This data set contains 10 crystals that contain tantalum. For each, CP2K 2026.2 with PBE provides the calculated band gap and effective hole mass. All structures use geometries that PBEsol relaxed beforehand.

```
crystal            band gap (eV)  hole mass (mₑ)
Ca2TaBiO6 (Pmm2)           1.496           1.160
Sr2ScTaO6 (Amm2)           1.480           1.490
CsLiTaNbO6 (R3m)           2.574           1.643
Ba2ScTaO6 (Pmm2)           1.289           1.675
YTaO4 (P2_1)               3.158           1.810
La3Y3TaNbO14 (P1)          3.180           1.888
KLiTa2O6 (R32)             2.594           2.206
TaNb2VO10 (Pm)             1.590           2.228
Ta2NbVO10 (Pmm2)           0.858           2.301
TaSbO4F2 (I-42m)           1.733           3.750
```

The band gap ranges from 0.858 eV for Ta2NbVO10 to 3.180 eV for La3Y3TaNbO14. The band gap varies without any clear dependence on the effective hole mass. With effective hole masses of 2.206 mₑ and 2.228 mₑ, KLiTa2O6 and TaNb2VO10 are almost alike in this respect. Their band gaps, 2.594 eV and 1.590 eV, are not.